### Table of elastic constant C13 and entropy at 298 K for crystals of space group P-4m2 that contain phosphorus

Calculations with PBEsol in Quantum ESPRESSO gave elastic constant C13 and entropy at 298 K for 8 crystals of space group P-4m2 that contain phosphorus. The table collects the results.

```
crystal  C13 (GPa)  entropy at 298 K (J/(K·mol of atoms))
Al2SbP       50.62                                   27.4
Al2PN       101.28                                   16.9
GaAlP2       63.71                                   23.7
In2SbP       41.42                                   38.6
Ga2AsP       55.53                                   29.6
In2PN        75.18                                   28.5
Ga2SbP       47.87                                   32.7
In2AsP       48.31                                   35.7
```

At 38.6 J/(K·mol of atoms), In2SbP has the highest entropy at 298 K in the table. At the other end stands Al2PN, with 16.9 J/(K·mol of atoms). In most pairs of crystals, the one with the higher entropy at 298 K has the lower elastic constant C13. One exception is Ga2AsP. Its entropy at 298 K of 29.6 J/(K·mol of atoms) exceeds the 27.4 J/(K·mol of atoms) of Al2SbP. Its elastic constant C13, 55.53 GPa, is nevertheless higher than the 50.62 GPa of Al2SbP. The mean entropy at 298 K is 22.7 J/(K·mol of atoms) for crystals that contain aluminium. There are 3 of them. The remaining crystals average 33.0 J/(K·mol of atoms). One element moves down its group in Al2SbP 27.4 J/(K·mol of atoms), Ga2SbP 32.7 J/(K·mol of atoms), In2SbP 38.6 J/(K·mol of atoms). The entropy at 298 K climbs at every step.